## Table of elastic constant C11, elastic constant C13 and Debye temperature for crystals of space group P4/nmm

Below are the elastic constant C11, elastic constant C13 and Debye temperature of 8 crystals of space group P4/nmm. They were calculated, not measured. The method was PET-OMat-S, and the program was UPET 0.3.1.

| crystal | C11 (GPa) | C13 (GPa) | elastic Debye temperature (K) |
|---|---|---|---|
| KLiSe | 46.75 | 15.57 | 263 |
| NaZnAs | 70.84 | 19.20 | 259 |
| ScHfSn | 95.70 | 52.24 | 236 |
| ZrTiCu | 122.07 | 84.80 | 298 |
| LaClO | 128.10 | 48.73 | 300 |
| Cr4GaIn | 221.66 | 79.32 | 430 |
| TiCuMo | 262.36 | 107.23 | 423 |
| ScInN2 | 347.80 | 126.46 | 592 |

The highest Debye temperature in the table belongs to ScInN2, with 592 K. The lowest belongs to ScHfSn, with 236 K. The Debye temperature and the elastic constant C11 tend to rise together. This holds for most, though not necessarily all, entries. Compare KLiSe with ScHfSn. KLiSe has the higher Debye temperature of the two, 263 K against 236 K. Its elastic constant C11 is still lower, 46.75 GPa against 95.70 GPa. This pair is an exception.